The table below lists the elastic constant C13, minimum optical phonon frequency, Poisson's ratio and mean nearest-neighbour distance of 9 crystals of space group P-3m1. I calculated all values with PET-OMat-S in UPET 0.3.1.

| crystal | C13 (GPa) | min. optical phonon at Γ (cm⁻¹) | Poisson's ratio | mean nearest-neighbour distance (Å) |
|---|---|---|---|---|
| ZrHf5N6 | 179.90 | 67 | 0.27 | 2.26 |
| AlCo2Ge2 | 93.19 | 140 | 0.30 | 2.40 |
| ZrWN2 | 175.82 | 131 | 0.23 | 2.23 |
| HgPd2Se3 | 31.93 | 51 | 0.34 | 2.57 |
| In4CoCu7 | 66.42 | 24 | 0.42 | 2.65 |
| Zr2TaN3 | 214.43 | 107 | 0.31 | 2.25 |
| ZrTaAlC | 86.95 | 64 | 0.22 | 2.40 |
| Ni2Ge3 | 98.26 | 78 | 0.43 | 2.48 |
| Zr4Al2CN | 67.07 | 66 | 0.23 | 2.46 |

I find the highest elastic constant C13 for Zr2TaN3, 214.43 GPa, and the lowest for HgPd2Se3, 31.93 GPa. Crystals with a larger mean nearest-neighbour distance mostly have a lower elastic constant C13.

Compare Ni2Ge3 with ZrTaAlC. Although Ni2Ge3 has the larger mean nearest-neighbour distance, 2.48 Å against 2.40 Å, its elastic constant C13 of 98.26 GPa is higher than that of ZrTaAlC, 86.95 GPa. Averaged over the 4 crystals that contain nitrogen, the elastic constant C13 is 159.31 GPa, compared with 75.35 GPa for the remaining crystals.